# Results on mean nearest-neighbour distance, maximum zone-centre phonon frequency without LO shift and formation energy for crystals that contain hydrogen

Listed below are the mean nearest-neighbour distance, maximum zone-centre phonon frequency without LO shift and formation energy of 18 crystals that contain hydrogen. All values are calculated, with PET-OMat-S+D3(BJ) as the method and UPET as the program.

```
crystal        structure  mean nearest-neighbour distance (Å)  max. phonon at Γ, no LO shift (cm⁻¹)  formation energy (eV/atom)
H4C8N                P-1                               1.1770                               3153.16                        0.05
CsNaMnH6           F-43m                               1.9438                               1715.13                       -0.05
CsKMnH6            F-43m                               1.9675                               1700.89                       -0.13
CsRbMnH6           F-43m                               1.9808                               1688.42                       -0.14
Na5PH2            P4/mmm                               2.4062                                780.76                       -0.20
SrLiTiH6           F-43m                               1.9570                               1564.83                       -0.24
CaReH9          P6_3/mmc                               1.7574                               2112.73                       -0.28
SrReH9          P6_3/mmc                               1.7707                               2144.91                       -0.32
Sr2CaGa3Si3H3         R3                               2.0890                               1139.04                       -0.46
Sr2CaGa3Sn3H3         R3                               2.1690                               1241.78                       -0.49
Li5PH2            P4/mmm                               2.0175                                928.40                       -0.51
SrGaGeH             P3m1                               2.1181                               1157.07                       -0.54
SrScGeH            P-6m2                               2.4317                                821.95                       -0.62
CaH2            fluorite                               2.3196                                987.06                       -0.63
Cs3HI2            P4/mmm                               3.4798                                493.52                       -1.17
Li6HS2Br              C2                               2.1140                               1183.58                       -1.18
Li2HCl              R-3m                               2.2611                                800.16                       -1.20
ScHS2             Cmc2_1                               1.9492                               2474.44                       -1.34
```

Where the maximum zone-centre phonon frequency without LO shift is higher, the mean nearest-neighbour distance is usually smaller. This does not hold for Sr2CaGa3Sn3H3 and Li5PH2. The maximum zone-centre phonon frequency without LO shift is 1241.78 cm⁻¹ for Sr2CaGa3Sn3H3 and 928.40 cm⁻¹ for Li5PH2, while the mean nearest-neighbour distance is 2.1690 Å and 2.0175 Å, so the mean nearest-neighbour distance of Sr2CaGa3Sn3H3 is larger. At the upper end of the range, H4C8N reaches a maximum zone-centre phonon frequency without LO shift of 3153.16 cm⁻¹. At the lower end stands Cs3HI2, with 493.52 cm⁻¹. The maximum zone-centre phonon frequency without LO shift decreases steadily along the series CsNaMnH6 1715.13 cm⁻¹, CsKMnH6 1700.89 cm⁻¹, CsRbMnH6 1688.42 cm⁻¹, in which one element is replaced by the next heavier member of its group. The present calculations do not address whether all of these crystals can be made. Certain of them exist only on paper.